**Computed volume per atom and formation energy for crystals that contain zinc**

Using UPET with PET-OMat-S, I obtained the volume per atom and formation energy of 20 crystals that contain zinc, listed in the table below.

```
crystal      structure  volume per atom (Å³)  formation energy (eV/atom)
Nd2Zn3Tl3         Pmmm                  24.6                       -0.23
Zn3CdTeSe2S       Cmm2                  25.6                       -0.62
Zn2Ga2C3           R3m                  12.6                        0.80
Mg3ZnCd2Te6       P31m                  34.2                       -0.67
Zn5CdS6           P3m1                  21.1                       -0.77
Zn4Ni3Ag          Cmmm                  13.0                       -0.18
Zn3CdSe4         P-43m                  25.1                       -0.68
Zn4PbS5         I4/mmm                  19.2                       -0.40
KLiZnS2          I-4m2                  21.1                       -1.14
Zn2CdHg2Te5       Imm2                  33.7                       -0.33
Zn7Cu3              C2                  13.6                       -0.07
ZnCd4Te5          Imm2                  34.9                       -0.46
ZnFeCo4S8        F-43m                  15.6                       -0.45
Zn4Se3S          Pm-3m                  18.8                       -0.41
Sc2ZnAl        Heusler                  19.2                       -0.43
Li5Zn2            R-3m                  16.1                       -0.13
ZnCN2            I-42d                  13.6                       -0.15
ZnNiAuPt         F-43m                  14.4                       -0.19
MgZnSe2           Imma                  20.2                       -0.80
Li2ZnGe          F-43m                  14.6                       -0.34
```

Of the crystals in the table, ZnCd4Te5 has the largest volume per atom (34.9 Å³) and Zn2Ga2C3 the smallest (12.6 Å³). Crystals with a higher formation energy tend to have a smaller volume per atom, although the trend is not without exceptions. The tendency does not hold for Nd2Zn3Tl3 and ZnFeCo4S8. The formation energy of Nd2Zn3Tl3 is higher (-0.23 eV/atom, against -0.45 eV/atom for ZnFeCo4S8). Its volume per atom is larger (24.6 Å³, against 15.6 Å³).